UPET calculations at the PET-OMat-S level were carried out for 11 crystals with the half-Heusler structure, and the resulting maximum zone-centre phonon frequency without LO shift and lattice parameter a are tabulated below.

```
crystal  max. phonon at Γ, no LO shift (cm⁻¹)  a (Å)
SrHF                                   775.47   5.86
CoSiC                                  365.96   5.01
VMoSi                                  254.68   5.88
NiSiAs                                 227.08   5.68
MgCuSb                                 205.80   6.23
GaAuSi                                 181.39   6.10
ScZnSb                                 175.83   6.50
MgAuSb                                 173.87   6.53
MgAgSb                                 165.86   6.55
MnPtSn                                 163.47   6.21
ZnHgAs                                  79.72   6.54
```

The lattice parameter a is mostly smaller where the maximum zone-centre phonon frequency without LO shift is higher. An exception is formed by ScZnSb and MnPtSn: the maximum zone-centre phonon frequency without LO shift of ScZnSb (175.83 cm⁻¹) is higher than that of MnPtSn (163.47 cm⁻¹), yet its lattice parameter a (6.50 Å) is larger than that of MnPtSn (6.21 Å).